# Computed minimum direct gaps for a set of crystals that contain niobium

The table lists the minimum direct gaps of 10 crystals that contain niobium, calculated with G0W0@PBE in VASP. Prior to these calculations, all structures were relaxed with r2SCAN. The mean atomic mass is not a calculated result but follows directly from the chemical formula.

```
crystal     structure  mean atomic mass (u)  minimum direct gap (eV)
NbO2F          P4/mmm                  36.0                     3.30
KNbO3             R3m                  36.0                     4.58
Sc2TaNbO8          P2                  41.0                     5.42
LiNbO2       P6_3/mmc                  33.0                     2.45
KNbO3            P4mm                  36.0                     3.71
TaNbO5             Pm                  50.6                     3.66
ScNbO4           P2/c                  33.6                     5.22
Rb2NbVO6        Fm-3m                  41.1                     1.15
Rb2TaNbO6        Pmm2                  54.1                     3.87
NaHfNbPbO6      F-43m                  59.8                     3.58
```

From these values, no systematic dependence of the mean atomic mass on the minimum direct gap can be identified. KNbO3 (P4mm) and TaNbO5 have nearly the same minimum direct gap (3.71 eV and 3.66 eV), but clearly different values of the mean atomic mass (36.0 u and 50.6 u). The largest minimum direct gap in the table is found for Sc2TaNbO8 (5.42 eV), the smallest for Rb2NbVO6 (1.15 eV).

It is not shown by calculations of this type that all of these crystals can be made. Some have so far only been described on paper.